Listed here are 16 crystals of space group I4/mmm that contain antimony together with their volume per atom and formation energy, as calculated in MACE 0.3.16 at the MACE-MPA-0 level.

```
crystal        volume per atom (Å³)  formation energy (eV/atom)
InNi4Sn2Sb                   18.358                       0.091
Cd4Sb2O                      22.952                      -0.238
BaMoSb2                      29.053                      -0.279
Ti2Sb                        18.644                      -0.480
BaMnSb2                      30.773                      -0.481
InCd2SbO2                    18.811                      -0.655
PrPd2Sb2                     23.002                      -0.797
SrCaSb                       34.785                      -0.916
La2Sb                        32.858                      -0.917
Sb2SeO2                      17.488                      -0.969
Ba8Sb4H2O                    35.065                      -1.189
Sr8Sb4H2O                    29.048                      -1.235
PbSb2As2O9                   15.084                      -1.238
Ca8Sb4H2O                    24.399                      -1.260
Ba2CuSb2O6                   17.246                      -1.660
Ba4BiSb2AsO12                15.458                      -2.110
```

The formation energy ranges from -2.110 eV/atom for Ba4BiSb2AsO12 to 0.091 eV/atom for InNi4Sn2Sb. No clear trend links the formation energy to the volume per atom among these crystals. Moving one element down its group gives the series Ca8Sb4H2O -1.260 eV/atom, Sr8Sb4H2O -1.235 eV/atom, Ba8Sb4H2O -1.189 eV/atom. The formation energy goes up at each step. BaMoSb2 and Sr8Sb4H2O have almost the same volume per atom (29.053 Å³ and 29.048 Å³) but clearly different values of formation energy (-0.279 eV/atom and -1.235 eV/atom).